### Point defects in crystals that contain gallium compared by maximum gap near the Fermi level and defect formation energy

All values in the table are calculated. They cover the maximum gap near the Fermi level and defect formation energy of 7 point defects in crystals that contain gallium and come from PBE runs in Quantum ESPRESSO.

| crystal | crystal structure | defect | max. gap near the Fermi level (eV) | defect formation energy (eV) |
|---|---|---|---|---|
| Al3Ga3P5N | Cm | P-on-Ga antisite (next to 2 N and 2 P), cell of 36 atoms | 0.609 | 1.532 |
| Al4GaAs5 | R3m | H interstitial, cell of 31 atoms | 1.063 | 1.712 |
| AlGaIn2N4 | I-42m | N vacancy, cell of 31 atoms | 1.274 | 2.304 |
| GaInSbAs | R3m | Sb vacancy, cell of 27 atoms | 0.447 | 2.737 |
| Al2Ga3As3P2 | R3m | Ga-on-P antisite (next to 4 Al), cell of 30 atoms | 0.605 | 3.117 |
| Al6GaAs6P | Imm2 | Al vacancy (site 3 of 6), cell of 27 atoms | 0.893 | 3.776 |
| AlGaCu2S4 | I-4 | Al vacancy, cell of 31 atoms | 1.308 | 3.821 |

The values give no clear sign that defect formation energy and maximum gap near the Fermi level are connected in this set. The Al vacancy in AlGaCu2S4 has the largest maximum gap near the Fermi level in the table (1.308 eV), and the Sb vacancy in GaInSbAs the smallest maximum gap near the Fermi level (0.447 eV). Of the crystals listed, 3 contain phosphorus. Their mean maximum gap near the Fermi level is 0.702 eV, compared with 1.023 eV for the rest. The energies are for neutral defects, taking the pure elements as the source and sink of atoms.